## Density, bulk modulus and volume per atom in a set of crystals that contain niobium

The table gives the density, bulk modulus and volume per atom of 12 crystals that contain niobium, all of which I computed at the MACE-MPA-0 level using MACE 0.3.16.

```
crystal                 density (g/cm³)  bulk modulus (GPa)  volume per atom (Å³)
NbSi4C5 (P3m1)                      3.9               180.4                 11.36
NbCu3S4 (P-43m)                     4.0                40.1                 21.35
Sr2ZrNbO6 (P4/mmm)                  5.3               158.8                 14.19
Sr4Ti2TaNbO12 (I4/mmm)              5.8               171.8                 12.97
Ti3Nb2N5 (R-3m)                     6.6               276.0                 10.06
NbMoAs4 (P2/c)                      7.7               144.4                 17.55
Ti3NbCo8 (R3m)                      7.8               195.0                 12.58
TaNb3P3C (R3m)                      7.8               160.2                 14.94
NbAl5Pt2 (I4/mmm)                   8.4               140.7                 15.20
TaNb4VN6 (P-6)                      8.5               266.0                 11.16
HfNbPb2O6 (I4mm)                    9.0               111.2                 14.45
Ta4NbMo (C2/m)                     14.3               214.3                 17.70
```

I observe a tendency for the bulk modulus to decrease as the volume per atom increases, with some exceptions. Compare Ta4NbMo and Sr2ZrNbO6. The volume per atom of Ta4NbMo is larger (17.70 Å³ against 14.19 Å³), but its bulk modulus is higher (214.3 GPa against 158.8 GPa), contrary to the tendency. I find the highest bulk modulus for Ti3Nb2N5 and the lowest for NbCu3S4, at 276.0 GPa and 40.1 GPa respectively. Among the crystals, 3 contain titanium. Their mean bulk modulus is 214.3 GPa, compared with 157.3 GPa for the others. Whether all of these crystals can actually be made is not addressed by the calculations, and some of them exist only on paper.